### Computed values of gap between filled and empty levels and distance to the site's neighbours for phosphorus-doped crystals that contain arsenic

The following values of gap between filled and empty levels and distance to the site's neighbours were computed for 16 phosphorus-doped crystals that contain arsenic. All calculations were performed with PBEsol in GPAW 26.7.0.

| crystal | crystal structure | defect | gap between filled and empty levels (eV) | mean distance to neighbours (Å) |
|---|---|---|---|---|
| NaAsF6 | R-3 | P-doped, cell of 32 atoms | 5.09 | 1.63 |
| Al2BAs3 | P3m1 | P-doped, cell of 24 atoms | 0.49 | 1.97 |
| AlB2Sb2As | P3m1 | P-doped, cell of 24 atoms | 0.56 | 1.98 |
| BAs | zinc blende | P-doped, cell of 54 atoms | 1.08 | 1.99 |
| AlBAs2 | I2_12_12_1 | P-doped, cell of 32 atoms | 0.74 | 2.02 |
| Tl3AsS3 | R3m | P-doped, +1.6% biaxial strain in the (0001) plane, cell of 28 atoms | 0.70 | 2.13 |
| LiBeAs | P4/nmm | P-doped, cell of 24 atoms | 0.94 | 2.24 |
| Si3As4 | P-43m | P-doped, cell of 28 atoms | 0.19 | 2.29 |
| Sr3Ge2As4 | P2_1/c | P-doped, cell of 36 atoms | 0.70 | 2.33 |
| LiAsSe2 | C2/m | P-doped, cell of 32 atoms | 0.09 | 2.35 |
| Al4SbAs3 | P-43m | P-doped, cell of 32 atoms | 0.88 | 2.39 |
| MgSiAs2 | I-42d | P-doped, cell of 32 atoms | 1.05 | 2.41 |
| Al2SbAs | P-4m2 | P-doped, cell of 32 atoms | 0.64 | 2.42 |
| Al2InAs3 | C222 | P-doped, cell of 24 atoms | 1.12 | 2.44 |
| WAsBr | – | P-doped, sheet, cell of 36 atoms | 0.73 | 2.45 |
| NbAs | I4_1md | P-doped, cell of 36 atoms | 0.06 | 2.56 |

When the distance to the site's neighbours is compared with the gap between filled and empty levels, no consistent pattern is found for these crystals. At one end of the range lies P-doped NaAsF6, whose gap between filled and empty levels of 5.09 eV is the largest in the table. At the other end lies P-doped NbAs, with 0.06 eV.